# Calculated maximum atomic spin moment and distance to the site's neighbours of point defects in crystals that contain silicon

For 9 point defects in crystals that contain silicon, the table gives the maximum atomic spin moment and distance to the site's neighbours as calculated with PBEsol in Quantum ESPRESSO 7.5.

| crystal | crystal structure | defect | max. spin moment of an atom (μB) | mean distance to neighbours (Å) |
|---|---|---|---|---|
| Fe3Co3Si2 | R3m | 25% As | 2.7 | 2.439 |
| Ni2SiO4 | spinel | In-doped, cell of 28 atoms | 1.5 | 2.033 |
| ZrHfSi2O8 | Cm | 25% V | 0.7 | 1.942 |
| SiGeO4 | Pmn2_1 | 12.5% N | 0.6 | 1.858 |
| Si2GeN4 | Pm | C-doped, cell of 28 atoms | 0.4 | 1.831 |
| Si3N4 | P31c | C-doped, cell of 28 atoms | 0.4 | 1.813 |
| MgSiO3 | C2/m | 25% Al | 0.4 | 1.785 |
| SiCO4 | P1 | Al-doped, cell of 24 atoms | 0.1 | 1.749 |
| Li2BeSiO4 | C222_1 | 6.25% F | 0.1 | 1.725 |

In most cases, the crystal with the larger distance to the site's neighbours also has the larger maximum atomic spin moment.